# Table of density, density of states near the Fermi level, mean nearest-neighbour distance and formation energy for crystals of four elements

The table below lists the density, density of states near the Fermi level, mean nearest-neighbour distance and formation energy of 11 crystals of four elements, which we calculate with PBEsol in VASP.

```
crystal     structure  density (g/cm³)  DOS within 0.2 eV of the Fermi level (states/eV per atom)  mean nearest-neighbour distance (Å)  formation energy (eV/atom)
SiPbCO           P3m1             6.36                                                       0.45                               1.9343                        0.20
HfRuSn2O6        I4/m             8.09                                                       0.36                               2.0974                       -1.78
Ba2CuWO6       I4/mmm             7.77                                                       0.13                               2.1313                       -2.35
Zr2TiNbN4        Cmmm             7.22                                                       0.41                               2.1941                       -1.74
Zr2Hf3CN4         R3m            11.15                                                       0.31                               2.2568                       -1.81
RbTiSeO          Pmm2             3.84                                                       0.50                               2.2724                       -1.56
Ti4AlInN2       P-6m2             5.57                                                       0.48                               2.2736                       -1.26
VMnAsP           P3m1             6.55                                                       0.71                               2.3440                       -0.55
Li2Fe2AsP        P4mm             4.74                                                       0.56                               2.3585                       -0.60
Cu2Ir2W3Mo         Pm            16.94                                                       0.70                               2.6551                        0.05
InAu2PdSn4       P2/m             9.76                                                       0.43                               2.7367                       -0.23
```

The table shows a tendency for density of states near the Fermi level and formation energy to rise together. One departure is seen for RbTiSeO, whose density of states near the Fermi level of 0.50 states/eV per atom is higher than the 0.43 states/eV per atom of InAu2PdSn4, while its formation energy of -1.56 eV/atom is lower than the -0.23 eV/atom of InAu2PdSn4. A further case is VMnAsP, which has a higher density of states near the Fermi level than SiPbCO (0.71 states/eV per atom and 0.45 states/eV per atom) but a formation energy that is lower than the one for SiPbCO (-0.55 eV/atom versus 0.20 eV/atom). A mean density of states near the Fermi level of 0.36 states/eV per atom holds for the 4 crystals that contain oxygen, against 0.51 states/eV per atom for the remaining ones. Of all crystals in the table, VMnAsP has the highest density of states near the Fermi level (0.71 states/eV per atom) and Ba2CuWO6 the lowest (0.13 states/eV per atom).